# Exercise: mean nearest-neighbour distance and density for a set of crystals that contain gold

Consider the following 15 crystals that contain gold. Their mean nearest-neighbour distance and density were calculated using UPET at the PET-MAD-S 1.6 level, and the results are given in the table. We should add that the mean atomic mass comes from the formula of each crystal rather than from the calculations.

```
crystal             mean nearest-neighbour distance (Å)  density (g/cm³)  mean atomic mass (u)
CuAu2 (P-3m1)                                    2.6714            15.88                   152
GaAu (Pnma)                                      2.6096            12.44                   133
AuSn (rock salt)                                 2.8603            11.16                   158
AuPdSn2 (P-3m1)                                  2.7692            10.49                   135
ScAu (CsCl type)                                 2.9394            10.27                   121
AuSn2 (Pbca)                                     2.7587             9.62                   145
ScAuTe2 (P4/mmm)                                 3.1071             8.94                   124
CuAuRe2O8 (I-4)                                  1.8245             7.70                    63
Mg2CuAuSn2 (P-4m2)                               2.7004             7.20                    91
Ba2AuSb (Heusler)                                3.5734             7.01                   148
AuSn2PO6 (Pmm2)                                  1.8939             6.92                    56
AlAuTe2 (R3m)                                    2.6351             6.48                   120
Ga2InAuSb4 (Pm)                                  2.6740             6.42                   117
AlAuAsI (R3m)                                    2.4848             6.40                   106
AlGa4In2AuSb8 (Cm)                               2.6746             5.81                   107
```

The mean atomic mass and the density broadly rise together: the crystals with a higher mean atomic mass are, for the most part, those with a higher density. This does not hold for every pair. Although the mean atomic mass of Ba2AuSb (148 u) is higher than that of ScAu (121 u), the density of Ba2AuSb is lower: 7.01 g/cm³ against 10.27 g/cm³. Heavier atoms alone do not make Ba2AuSb denser than ScAu. Its atoms occupy 35.13 Å³ each, compared with 19.55 Å³ in ScAu, and since density is mean atomic mass over volume per atom, this larger volume is the whole reason for its lower density. Comparing AlAuTe2 with CuAuRe2O8 gives another exception. Although AlAuTe2 has the higher mean atomic mass, at 120 u against 63 u, its density of 6.48 g/cm³ is lower than the 7.70 g/cm³ found for CuAuRe2O8. The atoms of AlAuTe2 take up more room than those of CuAuRe2O8, at 30.71 Å³ against 13.68 Å³. Because density is the mean atomic mass divided by the volume per atom, that is the whole reason AlAuTe2 is the less dense, even though its atoms are heavier. No crystal in the table exceeds the density of CuAu2, which is 15.88 g/cm³, and none falls below that of AlGa4In2AuSb8, which is 5.81 g/cm³.